Below are 11 films that contain indium with their ionisation energy, electron affinity and mean nearest-neighbour distance. All values were calculated in GPAW at the PBEsol level.

\begin{tabular}{lrrrrr}
\hline
crystal & crystal structure & film & ionisation energy (eV) & electron affinity (eV) & mean nearest-neighbour distance (Å) \\
\hline
AlInTl2Se4(100) & I-42m & 8.0 Å & 5.79 & 4.8 & 2.64 \\
In2O3(0001) & R-3c & 4.9 Å & 5.65 & 4.4 & 2.03 \\
AlInAs2(11-20) & P3m1 & 4.1 Å & 5.56 & 3.7 & 2.46 \\
In2AsP(11-20) & P3m1 & 6.3 Å & 5.37 & 4.3 & 2.55 \\
AlInP2(100) & P-4m2 & 14.0 Å & 5.34 & 4.5 & 2.42 \\
AlIn2As3(100) & I-4m2 & 4.2 Å & 5.20 & 3.7 & 2.51 \\
InCuSe2(110) & I-42d & 6.1 Å & 5.17 & 4.6 & 2.40 \\
In4SbAsP2(11-20) & – & 9 Å, As at the surface & 5.00 & 4.1 & 2.59 \\
GaInSbAs(11-20) & P3m1 & 8.6 Å & 4.93 & 3.9 & 2.56 \\
In3SbAs2(100) & I-4m2 & 8.8 Å & 4.69 & 4.0 & 2.65 \\
YIn2N3(010) & Immm & 7.2 Å & 4.14 & 3.7 & 2.31 \\
\hline
\end{tabular}

The largest mean nearest-neighbour distance in the table is that of In3SbAs2(100) (2.65 Å), the smallest that of In2O3(0001) (2.03 Å). The ionisation energy does not follow the mean nearest-neighbour distance in any obvious way across these crystals.